The table below lists the change in volume per atom and distance to the site's neighbours of 9 point defects in crystals that contain selenium, all calculated with PET-MAD-S 1.6+D3(BJ) in UPET 0.3.1.

| crystal | crystal structure | defect | change in volume (%) | mean distance to neighbours (Å) |
|---|---|---|---|---|
| Sb2Te2Se | P-1 | Br-doped, cell of 30 atoms | 1.514 | 3.1831 |
| CdHgSeS | R3m | Bi-doped, −3% biaxial strain in the (0001) plane, cell of 28 atoms | 1.864 | 2.7268 |
| WMoSe2S2 | Pm | P-doped, cell of 24 atoms | -0.111 | 2.4234 |
| WMoTe2Se2 | Imm2 | 25% P | -2.451 | 2.4176 |
| MoTeSe | P-6m2 | P-doped, cell of 24 atoms | -1.275 | 2.3957 |
| GeSn4Se5S5 | P3m1 | 20% Cl | 0.924 | 2.8087 |
| Zr2TiSe3S3 | P3m1 | Sc-doped, cell of 36 atoms | -0.590 | 2.6090 |
| W2Se3S | P3m1 | As-doped, cell of 24 atoms | 0.433 | 2.5395 |
| In2SeS | R3m | 25% Cl | -0.104 | 2.6691 |

Of all the crystals in the table, Bi-doped CdHgSeS has the largest change in volume per atom, 1.864 %, and WMoTe2Se2 with 25% P the smallest, -2.451 %. On the whole, the change in volume per atom is larger where the distance to the site's neighbours is larger, although this is a tendency and not a strict rule. Br-doped Sb2Te2Se and Bi-doped CdHgSeS go against the tendency. Although the distance to the site's neighbours of Br-doped Sb2Te2Se is larger (3.1831 Å versus 2.7268 Å), its change in volume per atom is smaller than that of Bi-doped CdHgSeS (1.514 % versus 1.864 %). Averaged over the 3 crystals that contain molybdenum, the change in volume per atom is -1.279 %, compared with 0.673 % for the remaining crystals. Although P-doped WMoSe2S2 and WMoTe2Se2 with 25% P are nearly equal in distance to the site's neighbours, at 2.4234 Å and 2.4176 Å, they differ clearly in change in volume per atom, at -0.111 % and -2.451 %.